Calculations with PBE in GPAW give the ionisation energy, minimum direct gap and electron affinity shown here. The set holds 10 films with (100) faces that contain selenium.

\begin{tabular}{lrrrrr}
\hline
crystal & crystal structure & film & ionisation energy (eV) & minimum direct gap (eV) & electron affinity (eV) \\
\hline
Cd3Se2S(100) & Imm2 & 6.5 Å & 5.74 & 1.60 & 4.148 \\
Cd5Te2Se3(100) & Imm2 & 9.0 Å & 5.54 & 1.35 & 4.189 \\
Pb2SeS(100) & Pmmn & 8.6 Å & 4.69 & 1.33 & 3.432 \\
Cd4PbSe5(100) & Imm2 & 6.6 Å & 5.19 & 1.30 & 3.928 \\
ZnHg2Te2Se(100) & I-4m2 & 4.5 Å & 5.20 & 1.18 & 4.016 \\
Cd2HgTe2Se(100) & I-4m2 & 6.9 Å & 5.20 & 1.01 & 4.183 \\
Sr3Ca3Ti6Se4O14(100) & – & 8 Å, Se at the surface & 6.70 & 0.94 & 5.761 \\
Na3AsSe4(100) & P-42\_1c & 11.1 Å & 5.56 & 0.93 & 4.626 \\
In4SeS5(100) & C2 & 14.6 Å & 5.96 & 0.51 & 5.452 \\
Sn3TeSe2(100) & Immm & 8.7 Å & 4.35 & 0.41 & 3.943 \\
\hline
\end{tabular}

Ionisation energy spans from 4.35 eV for Sn3TeSe2(100) to 6.70 eV for Sr3Ca3Ti6Se4O14(100). So Sr3Ca3Ti6Se4O14(100) has the highest ionisation energy and Sn3TeSe2(100) the lowest ionisation energy. Crystals with a larger electron affinity mostly have a higher ionisation energy as well. The trend is not strict. Take Cd5Te2Se3(100) and Cd3Se2S(100). Cd5Te2Se3(100) has the larger electron affinity, 4.189 eV against 4.148 eV. But its ionisation energy is lower, 5.54 eV against 5.74 eV. Split the table in two. The 4 crystals that contain tellurium average 5.07 eV in ionisation energy, the others 5.64 eV.